Results for point defects in crystals that contain oxygen: change in volume per atom and maximum gap near the Fermi level

Below are change in volume per atom and maximum gap near the Fermi level for 6 point defects in crystals that contain oxygen. These are calculated values, obtained with PBEsol in VASP 6.6.1.

```
crystal,crystal structure,defect,change in volume (%),max. gap near the Fermi level (eV)
Li2SiO3,Cmc2_1,"Ge-doped, cell of 36 atoms",1.4,4.7
LiTaO3,R3c,"Be-doped, cell of 40 atoms",-1.1,3.5
NaLaTi2O6,I-42m,25% Nb,2.4,2.3
ZnSb2O4,P4_2/mbc,"Pb-doped, cell of 28 atoms",0.0,2.2
SrLi2Nb2O7,Cmcm,"F-doped, cell of 24 atoms",0.8,2.0
PdSeO4,C2/c,16.7% Ag,0.3,1.1
```

We find no clear trend of the change in volume per atom with the maximum gap near the Fermi level in this set.